The table below lists the elastic constant C11, elastic constant C44 and maximum zone-centre phonon frequency without LO shift of 19 crystals that contain silver, all calculated with PET-MAD-S 1.6 in UPET.

\begin{tabular}{lrrrr}
\hline
crystal & structure & C11 (GPa) & C44 (GPa) & max. phonon at Γ, no LO shift (cm⁻¹) \\
\hline
Ag2AuSn & F-43m & 68 & 27 & 113.5 \\
CuAgPdSb & F-43m & 77 & 9 & 128.7 \\
AgAu2Pt & F-43m & 110 & 64 & 144.2 \\
Th2Ag & I4/mcm & 107 & 23 & 166.8 \\
InCuAgPd & F-43m & 111 & 53 & 171.3 \\
Ag3Au2Pd3 & P4mm & 150 & 52 & 183.1 \\
NbAgRu2 & Heusler & 249 & 95 & 212.3 \\
TiGaAgPd & F-43m & 128 & 59 & 224.9 \\
Al2In3Ag3 & P-6m2 & 51 & 8 & 232.3 \\
Nb2CuAg & P4mm & 162 & 54 & 234.9 \\
LiAg2Sn & Heusler & 73 & 46 & 266.5 \\
Ti4Al5Ag & P4/mmm & 203 & 78 & 328.1 \\
MgAg2GeS4 & I-4 & 68 & 20 & 362.1 \\
Li2Ag & P6/mmm & 46 & 10 & 398.4 \\
ZnAg2SiS4 & I-4 & 82 & 15 & 473.3 \\
Li2AgSbO4 & P-6m2 & 19 & 6 & 630.8 \\
AlGaAg2O4 & P-3m1 & 273 & 15 & 741.4 \\
Sc2AgSiN4 & P-6m2 & 153 & 72 & 754.0 \\
BaAlAgH6 & F-43m & 42 & 21 & 1469.4 \\
\hline
\end{tabular}

There is a general tendency for the elastic constant C11 to be higher where the elastic constant C44 is higher. One exception concerns AgAu2Pt and AlGaAg2O4. The elastic constant C44 is higher for AgAu2Pt (64 GPa) than for AlGaAg2O4 (15 GPa), while the elastic constant C11 of AgAu2Pt, at 110 GPa, is lower than that of AlGaAg2O4, at 273 GPa. The elastic constant C11 ranges from 19 GPa for Li2AgSbO4 up to 273 GPa for AlGaAg2O4.